# Point defects in crystals that contain oxygen and their distance to the site's neighbours, substitution energy and maximum gap near the Fermi level

For 6 point defects in crystals that contain oxygen, the table gives the distance to the site's neighbours, substitution energy and maximum gap near the Fermi level. These values come from calculations with PBEsol, carried out in Quantum ESPRESSO.

| crystal | crystal structure | defect | mean distance to neighbours (Å) | substitution energy (eV) | max. gap near the Fermi level (eV) |
|---|---|---|---|---|---|
| La3YO6 | P3m1 | F-doped, cell of 30 atoms | 2.459 | 1.0 | 3.78 |
| MgZnO2 | P3m1 | In-doped, cell of 32 atoms | 2.090 | 1.0 | 1.18 |
| Rh2O3 | R-3c | Pt-doped, cell of 40 atoms | 2.070 | 1.8 | 0.48 |
| SrTiO3 | I4/mcm | Cu-doped, cell of 40 atoms | 1.944 | 9.6 | 1.28 |
| WMoO6 | Cmcm | Ta-doped, cell of 32 atoms | 1.936 | −0.6 | 0.55 |
| NbPO5 | P4/nmm | V-doped, cell of 28 atoms | 1.834 | 2.0 | 1.71 |

The largest maximum gap near the Fermi level in the table belongs to F-doped La3YO6, at 3.78 eV, and the smallest to Pt-doped Rh2O3, at 0.48 eV. If we set the maximum gap near the Fermi level against the substitution energy, no clear pattern emerges for these crystals.